## Volume per atom and minimum direct gap of crystals of space group P6_3/mmc

Calculations with WC, run in Quantum ESPRESSO 7.5, provide the volume per atom and minimum direct gap of the 9 crystals of space group P6_3/mmc in the table below.

| crystal | volume per atom (Å³) | minimum direct gap (eV) |
|---|---|---|
| ScN | 13.168 | 1.1 |
| InCuO2 | 13.608 | 0.7 |
| AlCuO2 | 9.986 | 2.5 |
| CuScO2 | 12.583 | 2.3 |
| Si | 20.188 | 0.9 |
| GaCuO2 | 10.973 | 1.6 |
| Na2Te | 27.580 | 1.0 |
| C | 5.659 | 5.3 |
| LiTaTe2 | 22.098 | 1.0 |

The minimum direct gap and the volume per atom tend to move in opposite directions: a larger minimum direct gap usually comes with a smaller volume per atom. Na2Te runs against this tendency: its minimum direct gap is larger than that of InCuO2 (1.0 eV against 0.7 eV), yet its volume per atom is larger (27.580 Å³ against 13.608 Å³). Of all entries, Na2Te has the largest volume per atom, at 27.580 Å³, and C the smallest volume per atom, at 5.659 Å³.